Crystals of space group Fm-3m that contain tin: density of states near the Fermi level and lattice parameter a

The table below lists the density of states near the Fermi level and lattice parameter a of 7 crystals of space group Fm-3m that contain tin, calculated with r2SCAN-L in VASP. The mean atomic mass is listed for reference and follows from the formula, not from any calculation.

| crystal | mean atomic mass (u) | DOS within 0.2 eV of the Fermi level (states/eV per atom) | a (Å) |
|---|---|---|---|
| Ni3Sn | 73.70 | 0.7 | 5.90 |
| Pd3Sn | 109.49 | 0.4 | 6.40 |
| Si3Sn | 50.74 | 0.6 | 6.65 |
| Ag3Sn | 110.58 | 0.2 | 6.78 |
| Ge3Sn | 84.15 | 0.6 | 6.97 |
| Pt7Sn | 185.53 | 1.2 | 8.03 |
| Au7Sn | 187.19 | 0.3 | 8.43 |

At the top of the range in lattice parameter a sits Au7Sn with 8.43 Å, and at the bottom Ni3Sn with 5.90 Å. The lattice parameter a and the mean atomic mass broadly follow each other in this table: where one is larger, the other is mostly higher. An example that does not fit is Si3Sn, whose lattice parameter a (6.65 Å) is larger than that of Ni3Sn (5.90 Å), although its mean atomic mass (50.74 u) is lower than that of Ni3Sn (73.70 u).